This table holds distance to the site's neighbours, substitution energy and change in volume per atom for 11 point defects in crystals that contain tellurium. The calculations used PBEsol as implemented in the unnamed plane-wave code.

| crystal | crystal structure | defect | mean distance to neighbours (Å) | substitution energy (eV) | change in volume (%) |
|---|---|---|---|---|---|
| Mg2Zn3Te5 | R3m | As-doped, cell of 40 atoms | 2.54 | 1.71 | −1.31 |
| GaBiTeO6 | P312 | Ge-doped, cell of 54 atoms | 1.91 | 1.66 | 0.66 |
| CsRbIn2Te4 | C2 | As-doped, cell of 32 atoms | 2.64 | 1.65 | −1.79 |
| Ga2TeSe2 | I4_1md | P-doped, cell of 30 atoms | 2.34 | 1.57 | −1.15 |
| Ag2HgGeTe3S | Cm | As-doped, cell of 32 atoms | 2.48 | 0.97 | 0.77 |
| MgZn5Te3S3 | Pm | Cu-doped, cell of 24 atoms | 2.45 | 0.87 | −1.43 |
| Cd3Hg3Te5S | Cm | Au-doped, cell of 36 atoms | 2.65 | 0.80 | −1.07 |
| Cd4Te3Se | Pm | Al-doped, cell of 32 atoms | 2.58 | 0.66 | −0.14 |
| ZnCu2GeTe4 | I-4 | Ga-doped, cell of 32 atoms | 2.65 | 0.36 | 0.96 |
| GaAgTe2 | I-42d | In-doped, cell of 32 atoms | 2.79 | 0.07 | 1.28 |
| ThSbTe | P4/nmm | Ba-doped, cell of 24 atoms | 3.38 | −0.81 | 1.87 |

Crystals with a higher substitution energy mostly have a smaller distance to the site's neighbours. As-doped Mg2Zn3Te5 and P-doped Ga2TeSe2 break the trend. With 1.71 eV, the substitution energy of As-doped Mg2Zn3Te5 is higher than the 1.57 eV of P-doped Ga2TeSe2. The distance to the site's neighbours of As-doped Mg2Zn3Te5 is larger, though: 2.54 Å against 2.34 Å.

Across the table, the substitution energy ranges from −0.81 eV for Ba-doped ThSbTe to 1.71 eV for As-doped Mg2Zn3Te5. Ge-doped GaBiTeO6 and As-doped CsRbIn2Te4 match closely in substitution energy, at 1.66 eV and 1.65 eV. In distance to the site's neighbours they differ clearly, at 1.91 Å and 2.64 Å.

We treat the defects as neutral. Atoms are exchanged with the pure elements.